**Volume per atom, minimum optical phonon frequency and formation energy of crystals of four elements**

This table lists the volume per atom, minimum optical phonon frequency and formation energy of 8 crystals of four elements. We calculate all values with PET-OMAD-S in UPET.

| crystal | volume per atom (Å³) | min. optical phonon at Γ (cm⁻¹) | formation energy (eV/atom) |
|---|---|---|---|
| Sc2GeTe2S2 (Imm2) | 24.0 | -112.4 | -1.0483 |
| YSc3AlN5 (Cm) | 11.3 | 137.8 | -1.7927 |
| La3Ga2TlPb3 (P3) | 27.6 | 14.1 | -0.4861 |
| Li2Nb3TeS6 (Amm2) | 19.2 | 45.3 | -1.1842 |
| Zr2SiGe3N8 (Cm) | 11.0 | 88.6 | -0.6273 |
| Ga3InSbAs3 (Cm) | 25.5 | 44.0 | -0.2075 |
| TaNb2V2N5 (R3m) | 9.7 | 90.9 | -1.1634 |
| Ge2Sn2TeSe3 (P4/mmm) | 25.2 | -110.0 | -0.2609 |

The formation energy ranges from -1.7927 eV/atom for YSc3AlN5 to -0.2075 eV/atom for Ga3InSbAs3. As a rule, though not without exceptions, the formation energy is higher where the volume per atom is larger. YSc3AlN5 and TaNb2V2N5 run against this tendency: YSc3AlN5 has the larger volume per atom (11.3 Å³ against 9.7 Å³), yet its formation energy is lower (-1.7927 eV/atom against -1.1634 eV/atom). The 3 crystals that contain nitrogen have a mean formation energy of -1.1945 eV/atom. The others average -0.6374 eV/atom. Read each negative frequency in the table as an imaginary one. It indicates that the structure is not stable in this form.